Crystals of space group I-42d: minimum direct gap and density

For each of 11 crystals of space group I-42d, minimum direct gap and density are given. These were obtained with PBEsol, run in the unnamed code.

```
crystal  minimum direct gap (eV)  density (g/cm³)
BeCN2                      3.677             3.35
AlAuTe2                    0.247             6.75
AlCuSe2                    0.933             4.85
InAlN2                     1.369             5.55
AlAgTe2                    1.100             5.42
AlAgS2                     1.817             3.99
MgZnTe2                    1.771             4.68
AlCuTe2                    1.141             5.35
BeGeAs2                    0.967             4.91
LiInSe2                    1.600             4.50
AlInAs2                    0.739             4.79
```

A tendency is seen: as the density rises, the minimum direct gap mostly falls. Against this trend, the minimum direct gap of InAlN2 (1.369 eV) is larger than that of AlInAs2 (0.739 eV), even though the density of InAlN2 (5.55 g/cm³) is higher than that of AlInAs2 (4.79 g/cm³). The mean density is 5.55 g/cm³ for the 4 crystals that contain tellurium and 4.56 g/cm³ for all others.